## Calculated formation energy and degree of spin polarisation near the Fermi level of crystals that contain iron

Below are 17 crystals that contain iron. Their formation energy and degree of spin polarisation near the Fermi level were computed at the PBEsol level with Quantum ESPRESSO. Note on the mass column: it comes from the formula alone, not from the calculations.

```
crystal        structure  mean atomic mass (u)  formation energy (eV/atom)  degree of spin polarisation (%)
FeNiPdPt             R3m                 104.0                       -0.03                               52
FePd3               C2/m                  93.8                       -0.06                               61
VFeO4               Cmmm                  28.5                       -1.91                               66
FeSi         zinc blende                  42.0                        0.77                               71
Ca2MnFeSi2         P-4m2                  41.2                       -0.41                               15
ZnCrFeCo           F-43m                  58.0                        0.26                               41
FeW3               Fm-3m                 151.8                        0.17                               21
Fe2RuBiO6             R3                  51.8                       -1.10                               88
MnFeCo2             P2/m                  57.2                        0.09                                3
Fe3CoB4               Pm                  33.7                       -0.43                               74
Li2VFeS4            C2/m                  31.1                       -0.97                                0
Mg2FeF6            Fm-3m                  24.3                       -2.21                               93
Ca2Fe2S2OF2       I4/mmm                  34.4                       -2.06                               39
Fe3Ni         Cu3Au type                  56.6                        0.06                                6
FeCoNi2            F-43m                  58.0                        0.04                               70
Li2FeCoO4          I-4m2                  24.1                       -1.53                               52
FeCoB2            P2_1/m                  34.1                       -0.43                               69
```

There is a general trend between the formation energy and the mean atomic mass. It is not strict, but a higher formation energy mostly means a higher mean atomic mass. An example against the trend is FeSi compared with FeNiPdPt. With 0.77 eV/atom against -0.03 eV/atom, FeSi has the higher formation energy. Its mean atomic mass, however, is lower: 42.0 u against 104.0 u.